### Comparing density of states near the Fermi level and substitution energy across arsenic-doped crystals

The table lists 16 arsenic-doped crystals together with their density of states near the Fermi level and substitution energy. All values were calculated with PBE in VASP 6.6.1.

\begin{tabular}{lrrrr}
\hline
crystal & crystal structure & defect & DOS within 0.4 eV of the Fermi level (states/eV per atom) & substitution energy (eV) \\
\hline
TiCoSi & P-62m & As-doped, cell of 27 atoms & 0.773 & -0.035 \\
Pd8PI & P-4 & As-doped, cell of 40 atoms & 0.533 & 0.770 \\
HfTiSbP & P6\_3mc & As-doped, cell of 32 atoms & 0.378 & 0.757 \\
PdRuSi4 & R-3m & As-doped, cell of 24 atoms & 0.343 & 0.405 \\
NiSi & Pnma & As-doped, cell of 32 atoms & 0.313 & 0.720 \\
NiSi2 & fluorite & As-doped, cell of 24 atoms & 0.293 & 0.747 \\
PtSi & Pnma & As-doped, cell of 32 atoms & 0.281 & 1.129 \\
PdPtSi2 & P4mm & As-doped, cell of 32 atoms & 0.265 & 1.110 \\
Si2GeC & P3m1 & As-doped, cell of 36 atoms & 0.234 & 0.075 \\
Si3Ge & R-3 & As-doped, cell of 32 atoms & 0.189 & 0.136 \\
PtIrSi2 & Pmn2\_1 & As-doped, cell of 32 atoms & 0.177 & 1.254 \\
W2MoSi6 & C2/m & As-doped, cell of 27 atoms & 0.171 & 1.176 \\
Si6GeC5 & Cm & As-doped, cell of 36 atoms & 0.161 & 1.524 \\
Ge3Sn & P3m1 & As-doped, cell of 36 atoms & 0.157 & -0.005 \\
Si5C & C2/m & As-doped, cell of 24 atoms & 0.142 & 0.132 \\
BaAl2P2 & P6\_3/mmc & As-doped, cell of 30 atoms & 0.099 & 0.130 \\
\hline
\end{tabular}

We find no clear trend connecting substitution energy and density of states near the Fermi level for these crystals. The 3 crystals that contain platinum have a mean substitution energy of 1.164 eV. For the rest, the mean is 0.502 eV.